The table lists the change in volume per atom and maximum gap near the Fermi level of 15 point defects in crystals that contain nitrogen, calculated with r2SCAN+D4 in the unnamed code.

| crystal | crystal structure | defect | change in volume (%) | max. gap near the Fermi level (eV) |
|---|---|---|---|---|
| Li4HN | I4_1/a | Si-doped, cell of 60 atoms | 5.80 | 1.0 |
| GaN | zinc blende | Cl-doped, cell of 32 atoms | 5.57 | 1.7 |
| BN | wurtzite | As-doped, cell of 72 atoms | 3.26 | 4.6 |
| B3PC6N2 | P1 | S-doped, cell of 48 atoms | 3.19 | 1.8 |
| CuPN2 | I-42d | Ga-doped, cell of 32 atoms | 2.38 | 2.2 |
| ZnCN2 | I-42d | Hg-doped, cell of 48 atoms | 2.09 | 3.1 |
| AlN | wurtzite | Cd-doped, cell of 72 atoms | 1.33 | 4.2 |
| Al2GaInN4 | Cm | C-doped, cell of 32 atoms | 0.98 | 1.4 |
| AlGa3In2N6 | P3m1 | C-doped, cell of 36 atoms | 0.73 | 0.9 |
| Zn3N2 | Ia-3 | C-doped, cell of 40 atoms | 0.32 | 0.2 |
| InN | wurtzite | Se-doped, cell of 48 atoms | 0.21 | 0.4 |
| ZnSiN2 | Pna2_1 | Cu-doped, cell of 32 atoms | -0.14 | 2.9 |
| CuBC4N4 | P-43m | Ga-doped, cell of 40 atoms | -0.62 | 2.5 |
| SiN2 | Pa-3 | B-doped, cell of 48 atoms | -0.95 | 5.4 |
| CdCN2 | R-3m | 12.5% Ga | -2.77 | 2.1 |

Sorting by maximum gap near the Fermi level gives no consistent order in change in volume per atom. At the two ends of the range in change in volume per atom stand Si-doped Li4HN, with 5.80 %, and CdCN2 with 12.5% Ga, with -2.77 %.